# Calculated maximum shift of a host atom, outward shift of the neighbours and defect formation energy of point defects in crystals that contain phosphorus

Below are 9 point defects in crystals that contain phosphorus with their maximum shift of a host atom, outward shift of the neighbours and defect formation energy, each calculated with PET-OMat-S using UPET 0.3.1.

| crystal | crystal structure | defect | max. shift of a host atom (Å) | mean outward shift of neighbours (Å) | defect formation energy (eV) |
|---|---|---|---|---|---|
| GaP | zinc blende | Ga-on-P antisite, cell of 32 atoms | 0.1 | 0.081 | 3.351 |
| MgCuP | Pnma | P-on-Cu antisite, cell of 24 atoms | 0.5 | 0.152 | 2.372 |
| NbP | I4_1md | P-on-Nb antisite, cell of 36 atoms | 0.1 | 0.009 | 1.438 |
| InBP2 | P3m1 | In-on-B antisite, cell of 36 atoms | 0.5 | 0.410 | -0.736 |
| BP | wurtzite | B vacancy, cell of 35 atoms | 0.0 | 0.037 | 3.758 |
| AlGa5As2P4 | P3m1 | Ga-on-P antisite (site 4 of 4), cell of 36 atoms | 0.1 | 0.073 | 1.310 |
| AlGa3In2P6 | P3m1 | In-on-P antisite (site 5 of 6), cell of 36 atoms | 0.3 | 0.249 | 3.386 |
| Al3As2P | P3m1 | P-on-Al antisite (next to 1 As and 3 P), +1.2% biaxial strain in the (0001) plane, cell of 24 atoms | 0.1 | 0.032 | 2.688 |
| Al3GaSbAs2P | Amm2 | Ga-on-Al antisite (next to 2 As and 2 P), cell of 32 atoms | 0.0 | 0.015 | 0.360 |

In this table, the In-on-B antisite in InBP2 has the largest outward shift of the neighbours, at 0.410 Å, and the P-on-Nb antisite in NbP the smallest, at 0.009 Å. If you sort the crystals by outward shift of the neighbours, the maximum shift of a host atom mostly increases along with it, though a few crystals break the pattern. Compare the B vacancy in BP and the P-on-Nb antisite in NbP. The outward shift of the neighbours is larger for the B vacancy in BP (0.037 Å against 0.009 Å), but the maximum shift of a host atom of the B vacancy in BP is smaller (0.0 Å against 0.1 Å), contrary to the trend. Crystals that contain arsenic, 3 in this table, average 0.040 Å in outward shift of the neighbours, while the others average 0.156 Å.